## Volume per atom, density and formation energy in a set of crystals that contain germanium

Listed here are 14 crystals that contain germanium together with their volume per atom, density and formation energy. The values come from PET-OMat-S calculations run in UPET 0.3.1. Unlike the other columns, the mean atomic mass is taken from the formula, not calculated.

```
crystal	structure	volume per atom (Å³)	density (g/cm³)	formation energy (eV/atom)	mean atomic mass (u)
Si2Ge3	R3m	22.34	4.074	0.019	54.81
TiCo6SiGe5	P6mm	12.78	7.921	-0.315	60.98
Pt2SiGe	Cm	16.09	12.667	-0.557	122.72
ZrTiSiGe	P2_1/m	16.99	5.859	-0.757	59.95
Co2SiGe	Pmma	12.21	7.430	-0.189	54.65
GePbAsN	P3m1	19.87	7.704	0.211	92.19
CoNi2RuGe4	Pm	13.93	8.465	-0.251	70.99
Ge5SnPb4	I-4	32.73	6.651	0.213	131.07
FeGe2	I4/mcm	14.56	7.646	-0.061	67.03
TiGeSnC	Pmm2	19.79	5.271	0.333	62.80
GeN2	Pa-3	8.88	6.271	0.210	33.55
CdGeB2C	Pmn2_1	14.18	5.120	0.526	43.73
Si4GeC5	I-4	10.80	3.768	-0.139	24.50
In2Au3Pd2Ge3	P2/m	19.66	10.571	-0.140	125.13
```

- Crystals with a higher density tend to have a higher mean atomic mass as well.
- Compare TiCo6SiGe5 with Ge5SnPb4: the density is 7.921 g/cm³ for TiCo6SiGe5 and 6.651 g/cm³ for Ge5SnPb4, so TiCo6SiGe5 has the higher density. Its mean atomic mass, however, is lower, 60.98 u against 131.07 u.
- Ge5SnPb4 has heavier atoms than TiCo6SiGe5, yet it is less dense. This is explained by its volume per atom of 32.73 Å³, compared with 12.78 Å³, as density is mass over volume per atom.
- Of the crystals listed, 3 contain carbon. Their mean density is 4.720 g/cm³, compared with 7.751 g/cm³ for the others.